### Results for crystals that contain scandium: volume per atom and band gap

This report covers 17 crystals that contain scandium. For each of them I calculated the volume per atom and band gap with PBEsol in VASP, and the table gives the values.

\begin{tabular}{lrrr}
\hline
crystal & structure & volume per atom (Å³) & band gap (eV) \\
\hline
Mg3Sc & Imm2 & 22.9 & 0.00 \\
BaScGeH & P-6m2 & 21.9 & 0.00 \\
ScSe & NiAs type & 19.9 & 0.00 \\
LiScVS4 & P2/m & 17.6 & 0.00 \\
ScHfSiGe & Pmn2\_1 & 17.6 & 0.00 \\
ScPt & CsCl type & 17.4 & 0.00 \\
Sc3Ta3AlGaN2 & Amm2 & 15.2 & 0.00 \\
Sc3InN4 & P-43m & 14.5 & 2.22 \\
ScBiN2 & C2/m & 13.9 & 0.32 \\
Na3ScF6 & P2\_1/c & 13.1 & 6.93 \\
ScRuBi2O6 & R3 & 12.7 & 0.00 \\
Sc3GaN4 & Pm & 12.7 & 1.02 \\
Y3Sc6GaN10 & Pm & 12.1 & 0.23 \\
Sc3InO6 & R3 & 11.9 & 3.96 \\
Y2Sc3AlN6 & Cm & 11.9 & 0.24 \\
Sc2InN3 & P2\_1/m & 11.7 & 1.18 \\
ScAlN2 & P2/m & 9.8 & 0.58 \\
\hline
\end{tabular}

Broadly, a crystal with a larger band gap has a smaller volume per atom in these results. The trend does not hold for Sc3InN4 and Y3Sc6GaN10. Although the band gap of Sc3InN4 is larger (2.22 eV compared with 0.23 eV), its volume per atom of 14.5 Å³ is larger than the 12.1 Å³ of Y3Sc6GaN10. I also found Na3ScF6 and ScAlN2 to go against the trend. The band gap of Na3ScF6 is larger, at 6.93 eV compared with 0.58 eV for ScAlN2, but its volume per atom is larger, at 13.1 Å³ against 9.8 Å³. The mean volume per atom differs between the two groups, at 12.7 Å³ for the 8 crystals that contain nitrogen and 17.2 Å³ for all others. These results do not establish that all of the crystals can be made. Some of them exist so far only on paper.